The table below gives minimum optical phonon frequency and bulk modulus for 8 crystals of space group P-6m2. All values were obtained from PBEsol calculations carried out in Quantum ESPRESSO.

\begin{tabular}{lrr}
\hline
crystal & min. optical phonon at Γ (cm⁻¹) & bulk modulus (GPa) \\
\hline
Y2Se2S & -64 & 60 \\
ScCu2IN2 & 39 & 110 \\
SiSn & 42 & 61 \\
AlGaIn2O6 & 87 & 192 \\
MgTiIn2N4 & 89 & 153 \\
TaNbC2 & 120 & 299 \\
MgZnO2 & 196 & 144 \\
TiNbN2 & 203 & 304 \\
\hline
\end{tabular}

- As a rule, though not without exceptions, the crystals with the higher bulk moduli also show the higher minimum optical phonon frequencies.
- Compared with MgZnO2, AlGaIn2O6 has a higher bulk modulus (192 GPa versus 144 GPa) but a minimum optical phonon frequency that is lower (87 cm⁻¹ versus 196 cm⁻¹), contrary to the general tendency.
- The highest bulk modulus in the table belongs to TiNbN2 (304 GPa), and the lowest to Y2Se2S (60 GPa).

Where a phonon frequency in the table is negative, it should be read as an imaginary frequency. This means that the structure is not stable in the form considered.